This entry gives static permittivity, effective electron mass and mean nearest-neighbour distance for 13 crystals that contain oxygen. The values come from PBEsol calculations in Quantum ESPRESSO 7.5.

```
crystal            static relative permittivity  electron mass (mₑ)  mean nearest-neighbour distance (Å)
B2O3 (P3_121)                                 6               1.623                                1.371
LiGeBO4 (I-4)                                 7               0.587                                1.591
SiO2 (I-42d)                                  4               0.552                                1.617
TiO2 (P6_222)                                 8               1.148                                1.807
SiGe3O8 (Immm)                               14               0.285                                1.831
ScAl2InO6 (P-3m1)                            14               0.435                                1.925
MgO (wurtzite)                                6               0.340                                1.976
Sc2O3 (R-3c)                                 20               1.593                                2.056
ZrHfO4 (Pc)                                  24               1.411                                2.063
MgZnO2 (R-3m)                                17               0.271                                2.111
MgZnO2 (P4/mmm)                              17               0.238                                2.118
ZrO2 (fluorite)                              41               0.761                                2.193
Ba2ZrHfO6 (Fm-3m)                            48               0.480                                2.256
```

For static permittivity, the top value is 48, for Ba2ZrHfO6. The bottom value is 4, for SiO2. Static permittivity and mean nearest-neighbour distance tend to rise together. Where the static permittivity is higher, the mean nearest-neighbour distance is mostly larger. An example that breaks the trend is TiO2, whose static permittivity of 8 is higher than the 6 of MgO, but whose mean nearest-neighbour distance of 1.807 Å is smaller than the 1.976 Å of MgO.